## Crystals of the ReO3 type compared by density and lattice parameter a

Calculations with PBE in VASP supplied the density and lattice parameter a for the 13 crystals of the ReO3 type listed here. Unlike the other columns, the mean atomic mass was not calculated but derived from each formula.

```
crystal	density (g/cm³)	a (Å)	mean atomic mass (u)
ZnBi3	7.0	5.486	173
Bi3O	8.7	4.974	161
Sm3Ta	5.8	5.669	158
WSe3	5.8	4.945	105
TeSe3	3.9	5.375	91
GaAs3	4.0	4.981	74
TiSe3	3.9	4.976	71
Cu3C	5.9	3.844	51
MoP3	3.0	4.697	47
Si3Cl	1.7	4.884	30
MoH3	3.7	3.529	25
TiC3	2.1	4.048	21
AlC3	1.7	3.932	16
```

The spread in lattice parameter a is bounded by MoH3, at 3.529 Å, and Sm3Ta, at 5.669 Å. Crystals with a larger lattice parameter a tend, on the whole, to have a higher mean atomic mass as well. The trend fails for TeSe3 against Bi3O: TeSe3 leads in lattice parameter a (5.375 Å against 4.974 Å), but its mean atomic mass is lower (91 u against 161 u). Separating out the 3 crystals that contain carbon gives an average lattice parameter a of 3.941 Å for this group and 4.952 Å for all others.